Mean nearest-neighbour distance and net spin moment per atom of crystals of four elements

Calculations with PBEsol in CP2K 2026.2 were carried out for 11 crystals of four elements, and the resulting mean nearest-neighbour distance and net spin moment per atom are collected in the table. Unlike the other columns, the mean atomic mass is taken from the formula rather than from the calculations.

```
crystal            mean nearest-neighbour distance (Å)  mean atomic mass (u)  net moment per atom (μB)
HfVSn2O8 (Immm)                                   1.99                 49.57                     0.083
MnCu2SnSe4 (Amm2)                                 2.45                 77.08                     0.546
CoNi3GePb (P3m1)                                  2.41                 85.81                     0.123
ZrCrAgTe4 (P2/m)                                  2.83                108.78                     0.426
AlCoNiRu (F-43m)                                  2.49                 61.42                     0.510
Li2MnSnS4 (Pc)                                    2.40                 39.47                     0.625
VCuBr2F (P2/m)                                    2.30                 58.66                     0.600
ZrTiCoSi2 (I-4m2)                                 2.47                 50.84                     0.225
CsFeMo2O8 (P-3m1)                                 1.91                 42.39                     0.417
MnCu2SnSe4 (Pmm2)                                 2.44                 77.08                     0.548
CsTiICl2 (P4/mmm)                                 2.83                 75.72                     0.400
```

No clear relation between mean atomic mass and net spin moment per atom is seen in this table. Of the crystals listed, 3 contain manganese. Their mean net spin moment per atom is 0.573 μB, against 0.348 μB for the remainder. The smallest net spin moment per atom is obtained for HfVSn2O8 (0.083 μB) and the largest net spin moment per atom for Li2MnSnS4 (0.625 μB).